For 6 crystals that contain indium, the refractive indices at 589 nm with excitons were calculated with G0W0+BSE, using VASP 6.6.1, and the results are collected in the following table. The crystal structures had been relaxed with HSE06 before these calculations were made. Unlike the other columns, the mean atomic mass is obtained from the formula alone and was not calculated.

\begin{tabular}{lrr}
\hline
crystal & refractive index at 589 nm, with excitons & mean atomic mass (u) \\
\hline
Na2InH4BrO4 (P4/nmm) & 1.671 & 25.7 \\
Na2InH4ClO4 (P4/nmm) & 1.611 & 22.0 \\
In2O3 (R-3c) & 2.158 & 55.5 \\
Na4InBH8Cl2O8 (P-4m2) & 1.580 & 17.7 \\
NbInO4 (P2/c) & 2.184 & 45.3 \\
Sc3In3WO12 (R3) & 2.283 & 45.0 \\
\hline
\end{tabular}

Of the crystals listed, Sc3In3WO12 has the highest refractive index at 589 nm with excitons (2.283), while Na4InBH8Cl2O8 has the lowest refractive index at 589 nm with excitons (1.580). If the crystals are compared pairwise, the one with the higher mean atomic mass mostly also has the higher refractive index at 589 nm with excitons. Exceptions do occur. For In2O3, a mean atomic mass of 55.5 u is found together with a refractive index at 589 nm with excitons of 2.158, and for Sc3In3WO12, a mean atomic mass of 45.0 u together with a refractive index at 589 nm with excitons of 2.283. Thus In2O3 has the higher mean atomic mass, but its refractive index at 589 nm with excitons is lower. The table may be divided into the 3 crystals that contain sodium and the others. The mean refractive index at 589 nm with excitons is 1.621 in the first group and 2.208 in the second.